Table of defect formation energy and outward shift of the neighbours for point defects in crystals that contain sulfur

The table below gives the defect formation energy and outward shift of the neighbours of 6 point defects in crystals that contain sulfur, as calculated with PBEsol in VASP.

```
crystal     crystal structure                                                      defect  defect formation energy (eV)  mean outward shift of neighbours (Å)
Ge2SnSe2S                P3m1  Sn-on-Ge antisite (next to 3 S and 3 Se), cell of 24 atoms                         -0.31                                  0.08
ZnCd5Se4S2               P3m1            Se-on-S antisite (site 2 of 2), cell of 36 atoms                          0.13                                  0.09
Ga2Cu2SeS3                 C2                                Cu vacancy, cell of 31 atoms                          0.71                                 -0.09
CuS2                     Pa-3                          Cu-on-S antisite, cell of 24 atoms                          1.86                                 -0.05
ZnS                       R3m                   S vacancy (site 3 of 4), cell of 31 atoms                          2.07                                 -0.22
Al2CdS4                   I-4                                 S vacancy, cell of 34 atoms                          3.21                                 -0.37
```

The outward shift of the neighbours generally decreases as the defect formation energy increases. Where the defect formation energy is higher, the outward shift of the neighbours is for the most part smaller. An exception is found in the Se-on-S antisite in ZnCd5Se4S2 and the Sn-on-Ge antisite in Ge2SnSe2S. The defect formation energy of the Se-on-S antisite in ZnCd5Se4S2 is higher (0.13 eV against -0.31 eV), but its outward shift of the neighbours, at 0.09 Å, is larger than that of the Sn-on-Ge antisite in Ge2SnSe2S, at 0.08 Å. Of the crystals listed, 3 contain selenium. Their mean defect formation energy is 0.18 eV, compared with 2.38 eV for the others.